Below are energy above the bulk, ionisation energy, mean nearest-neighbour distance and electron affinity of 12 sheets that contain zirconium. All values come from PBE+D3(BJ) calculations in GPAW 26.7.0.

```
crystal             form  energy above the bulk (J/m²)  ionisation energy (eV)  mean nearest-neighbour distance (Å)  electron affinity (eV)
ZrCl2           2 layers                         0.329                   3.974                               2.5910                     3.1
ZrTe5           2 layers                         0.375                   4.424                               2.8925                     4.4
ZrHfTiSe6   single layer                         0.476                   5.268                               2.6031                     5.2
Zr2TiSe3S3      2 layers                         0.477                   5.545                               2.5101                     5.4
ZrHfSe3S        2 layers                         0.441                   5.620                               2.6077                     5.2
Zr2HfSnSe8  single layer                         0.401                   5.645                               2.6685                     5.5
ZrHf3Se3S5  single layer                         0.406                   5.843                               2.5772                     5.2
ZrHf2Se2S4  single layer                         0.400                   5.926                               2.5728                     5.1
Zr2HfTiS8   single layer                         0.375                   6.428                               2.4256                     5.6
ZrSnS4          2 layers                         0.370                   6.555                               2.5542                     6.3
ZrSn2S6     single layer                         0.332                   6.606                               2.5658                     5.6
ZrSnN2Cl2       2 layers                         0.262                   7.049                               2.3116                     5.7
```

The largest mean nearest-neighbour distance is found for ZrTe5 and the smallest mean nearest-neighbour distance for ZrSnN2Cl2, at 2.8925 Å and 2.3116 Å. In most cases, the mean nearest-neighbour distance decreases as the ionisation energy increases. An exception: the ionisation energy of Zr2HfSnSe8 is higher than that of ZrCl2 (5.645 eV against 3.974 eV), whereas its mean nearest-neighbour distance is larger (2.6685 Å against 2.5910 Å).